Table of crystals of space group I-4 with their volume per atom and band gap

The following table collects calculated volume per atom and band gap for 15 crystals of space group I-4. We obtain them with LDA in Quantum ESPRESSO 7.5. We take the mean atomic mass from the chemical formula. No calculation is needed for it.

| crystal | volume per atom (Å³) | band gap (eV) | mean atomic mass (u) |
|---|---|---|---|
| In5As4P | 26.82 | 0.0 | 90 |
| In2HgSe4 | 26.95 | 0.4 | 107 |
| GaInCdTe4 | 31.24 | 0.9 | 115 |
| AlPSe4 | 24.17 | 0.9 | 62 |
| SrCaTiPtO6 | 11.29 | 1.0 | 47 |
| Ga2CdSe4 | 24.19 | 1.3 | 81 |
| ZnAlCdAgS4 | 20.54 | 1.5 | 55 |
| TiSi5N8 | 9.83 | 2.7 | 21 |
| Ca2TiGeN4 | 13.26 | 2.8 | 32 |
| ZrSi5N8 | 10.32 | 3.3 | 25 |
| HfSi5N8 | 10.19 | 3.4 | 31 |
| BaSrMo2O8 | 14.75 | 3.8 | 45 |
| Hf2SiGeO8 | 9.73 | 4.6 | 49 |
| GaPO4 | 14.23 | 4.8 | 27 |
| AlPO4 | 14.92 | 5.8 | 20 |

The volume per atom ranges from 9.73 Å³ for Hf2SiGeO8 to 31.24 Å³ for GaInCdTe4. The mean atomic mass and the volume per atom tend to rise together: a higher mean atomic mass usually comes with a larger volume per atom. Compare Hf2SiGeO8 with AlPO4: the mean atomic mass is 49 u for Hf2SiGeO8 and 20 u for AlPO4, while the volume per atom is 9.73 Å³ and 14.92 Å³. So the crystal with the higher mean atomic mass here has the smaller volume per atom. The volume per atom shows no steady trend as we replace one element by the next one down its group: TiSi5N8 9.83 Å³, ZrSi5N8 10.32 Å³, HfSi5N8 10.19 Å³. On average, the volume per atom is 28.34 Å³ for the 3 crystals that contain indium and 14.79 Å³ for the rest.